The electron affinity, ionisation energy and band gap in this table rest on calculations with rSCAN in GPAW and cover 10 films that contain arsenic. The crystal structures come from an earlier relaxation with a different method, PBE.

| crystal | crystal structure | film | electron affinity (eV) | ionisation energy (eV) | band gap (eV) |
|---|---|---|---|---|---|
| Al2GaAs2P(100) | I-4m2 | 8.0 Å | 4.20 | 5.626 | 1.4 |
| Ga3AsP2(11-20) | P3m1 | 7.9 Å | 4.09 | 5.564 | 1.5 |
| AlIn2As2P(010) | Cm | 8.4 Å | 3.94 | 5.514 | 1.6 |
| AlGa2As3(100) | Imm2 | 6.1 Å | 4.86 | 5.453 | 0.6 |
| Al3SbAsP(11-20) | P3m1 | 8.2 Å | 4.25 | 5.434 | 1.2 |
| AlGaAsN(11-20) | P3m1 | 7.2 Å | 4.57 | 5.297 | 0.7 |
| GaIn2As2P(100) | I-4m2 | 8.4 Å | 4.09 | 5.272 | 1.2 |
| Ga2AsN(11-20) | P3m1 | 7.3 Å | 4.51 | 5.260 | 0.8 |
| GaAs(110) | zinc blende | 16.3 Å | 4.19 | 5.233 | 1.0 |
| Ga3Sb2As(110) | – | 13 Å, As at the surface | 4.25 | 4.879 | 0.6 |

In most pairs of crystals, the one with the larger electron affinity has the smaller band gap. Al2GaAs2P(100) runs against this trend. Its electron affinity is larger than that of GaIn2As2P(100) (4.20 eV against 4.09 eV), yet its band gap is larger (1.4 eV against 1.2 eV).